We have now completed PET-OMat-S calculations in UPET for 6 crystals that contain scandium, and the table below gives the resulting shear modulus, Debye temperature, minimum optical phonon frequency and formation energy for each of them.

| crystal | structure | shear modulus (GPa) | elastic Debye temperature (K) | min. optical phonon at Γ (cm⁻¹) | formation energy (eV/atom) |
|---|---|---|---|---|---|
| YSc2AlN4 | Cm | 113 | 717.6 | 167 | -1.61 |
| ScInN2 | P4/nmm | 108 | 591.6 | 109 | -0.82 |
| ScTi2N | P6_3/mmc | 50 | 460.4 | 46 | -0.91 |
| ScCrH2 | Pmmm | 26 | 391.1 | 161 | -0.11 |
| ScCr2 | P6_3/mmc | 30 | 319.6 | 114 | 0.14 |
| ScTl3C3 | P6_3/mmc | 37 | 253.2 | -160 | 1.05 |

Looking across the table, the Debye temperature and the formation energy mostly move in opposite directions, so that a higher Debye temperature usually comes with a lower formation energy. Against this trend, ScInN2 combines a higher Debye temperature than ScTi2N (591.6 K versus 460.4 K) with a formation energy that is higher (-0.82 eV/atom versus -0.91 eV/atom). Of all the entries, ScTl3C3 shows the highest formation energy, namely 1.05 eV/atom, and YSc2AlN4 the lowest, namely -1.61 eV/atom.

Negative entries in this table of phonon frequencies should be read as imaginary frequencies. Their presence shows that the structure cannot remain stable in this form.